For 14 crystals of space group I-42m, band gaps were computed using HSE06@PBE in GPAW, and the results are collected below. Structures used here were first relaxed at the r2SCAN level. Unlike the other columns, the mean atomic mass needs no calculation, only the formula.

```
crystal	band gap (eV)	mean atomic mass (u)
ZrHf3O8	6.436	63
NaLaHf2O6	6.118	61
ZrHf2SnO8	5.561	58
Rb3NbO8	5.186	40
Cs3NbO8	5.138	52
K3NbO8	5.117	28
Na3TaO8	5.102	31
Na3NbO8	5.081	24
NaLaSn2O6	3.676	50
HfSn3O8	3.391	55
CaZn3O4	3.161	38
Ga3AlAs4	1.587	67
ZnAg2SnS4	1.302	66
Si7C	0.968	26
```

For these entries, mean atomic mass and band gap appear unrelated. Between Si7C (0.968 eV) and ZrHf3O8 (6.436 eV) lies the whole spread of band gap in this table. Averaged over the 11 crystals that contain oxygen, the band gap is 4.906 eV, against 1.286 eV for the rest. The series Na3NbO8 5.081 eV, K3NbO8 5.117 eV, Rb3NbO8 5.186 eV, Cs3NbO8 5.138 eV follows one element down its group, and the band gap goes up and down.